Films with (101) faces that contain oxygen: maximum atomic spin moment, surface energy and mean nearest-neighbour distance

VASP was used with PBEsol for all entries. The table holds maximum atomic spin moment, surface energy and mean nearest-neighbour distance. It covers 7 films with (101) faces that contain oxygen.

| crystal | crystal structure | film | max. spin moment of an atom (μB) | surface energy (J/m²) | mean nearest-neighbour distance (Å) |
|---|---|---|---|---|---|
| Sm2TeO2(101) | I4/mmm | 7.5 Å | 5.15 | 0.820 | 2.40 |
| Sm2SbO2(101) | I4/mmm | 3.7 Å | 5.15 | 0.803 | 2.38 |
| Ce2BiO2(101) | I4/mmm | 3.8 Å | 0.56 | 0.912 | 2.38 |
| Gd2BiO2(101) | I4/mmm | 3.7 Å | 6.76 | 0.875 | 2.36 |
| Nd2TeO2(101) | I4/mmm | 3.8 Å | 2.87 | 0.700 | 2.36 |
| Gd2SeO2(101) | I4/mmm | 3.6 Å | 6.77 | 0.724 | 2.28 |
| FeO(101) | P4_2/mmc | 4.8 Å | 3.10 | 0.419 | 1.86 |

Among these crystals, Gd2SeO2(101) has the largest maximum atomic spin moment. Ce2BiO2(101) has the smallest one. The mean nearest-neighbour distance and the maximum atomic spin moment show no clear relation in this table. Compare Ce2BiO2(101) with Gd2BiO2(101). The mean nearest-neighbour distance is almost equal, 2.38 Å against 2.36 Å. The maximum atomic spin moment is not: 0.56 μB against 6.76 μB.